**Distance to the site's neighbours and change in volume per atom across point defects in crystals that contain silicon**

The table lists the distance to the site's neighbours and change in volume per atom of 12 point defects in crystals that contain silicon. All values were calculated with PBEsol in Quantum ESPRESSO.

```
crystal      crystal structure                                           defect  mean distance to neighbours (Å)  change in volume (%)
Pt2Si                   I4/mmm                       Pd-doped, cell of 24 atoms                             2.69                −0.091
Si3N4                   P6_3/m                                          6.25% C                             1.82                 1.435
Si5PbC6                   P3m1                                          4.17% N                             1.81                 0.087
Ti3IrSi4                    Pm                       Ge-doped, cell of 32 atoms                             2.58                 0.505
Ti5Si3                P6_3/mcm                                         8.33% Ge                             2.72                 0.330
TiSiC2                    P3m1                        P-doped, cell of 48 atoms                             2.27                 2.350
Si3Sn5                   P-43m                       Al-doped, cell of 32 atoms                             2.65                 0.375
Si7Sn                    P-4m2                        B-doped, cell of 32 atoms                             2.08                −2.885
NiPdSi2                 Pmc2_1                                           25% Li                             2.59                −0.590
Ti3Co3SiGe2              P-62m                                           25% As                             2.51                −0.169
Zr3HfSi4S4                I4mm                        N-doped, cell of 24 atoms                             2.50                −2.218
CoSi                        R3  25% Fe, +1.6% biaxial strain in the (111) plane                             2.53                 0.040
```

Of all entries, Ti5Si3 with 8.33% Ge has the largest distance to the site's neighbours (2.72 Å) and Si5PbC6 with 4.17% N the smallest distance to the site's neighbours (1.81 Å). The distance to the site's neighbours does not follow the change in volume per atom in any clear way.